### Mean nearest-neighbour distance and density in a set of crystals of two elements

The mean nearest-neighbour distance and density tabulated here were calculated for 11 crystals of two elements. The calculations used PBE+D3 and were run in Quantum ESPRESSO. The column for mean atomic mass follows from each formula alone and is independent of the calculations.

```
crystal             mean nearest-neighbour distance (Å)  mean atomic mass (u)  density (g/cm³)
SiO2 (P3_221)                                     1.623                    20             2.60
SiC (P6_3mc)                                      1.888                    20             3.20
SiC (zinc blende)                                 1.890                    20             3.20
ZnO (wurtzite)                                    1.992                    41             5.54
HgO (Pnma)                                        2.035                   108            10.13
ZnS (wurtzite)                                    2.328                    49             4.16
LuSi2 (P6/mmm)                                    2.559                    77             7.22
InP (zinc blende)                                 2.565                    73             4.66
InSb (zinc blende)                                2.850                   118             5.51
LaI2 (I4/mmm)                                     3.357                   131             6.06
CaLa (P4/nmm)                                     3.671                    89             3.91
```

Of the crystals listed, HgO has the highest density, at 10.13 g/cm³, and SiO2 the lowest density, at 2.60 g/cm³. As a rule, though not without exceptions, the crystals with a higher density are also those with a higher mean atomic mass. ZnO and CaLa illustrate an exception: the density of ZnO (5.54 g/cm³) is higher than that of CaLa (3.91 g/cm³), but the mean atomic mass of ZnO (41 u) is lower than that of CaLa (89 u). Despite its heavier atoms, CaLa is less dense than ZnO, since its volume per atom of 38.03 Å³ exceeds the 12.20 Å³ of ZnO by enough to outweigh the difference in mass. The comparison of LuSi2 with InSb gives a further counter-example. The density of LuSi2 is higher (7.22 g/cm³ versus 5.51 g/cm³), yet its mean atomic mass is lower, at 77 u as opposed to 118 u. Volume per atom decides the comparison here. At 35.63 Å³ for InSb and 17.71 Å³ for LuSi2, it more than offsets the heavier atoms of InSb, which is why InSb is less dense. A near match in density, 5.54 g/cm³ for ZnO and 5.51 g/cm³ for InSb, does not carry over to the mean atomic mass, which is 41 u and 118 u respectively.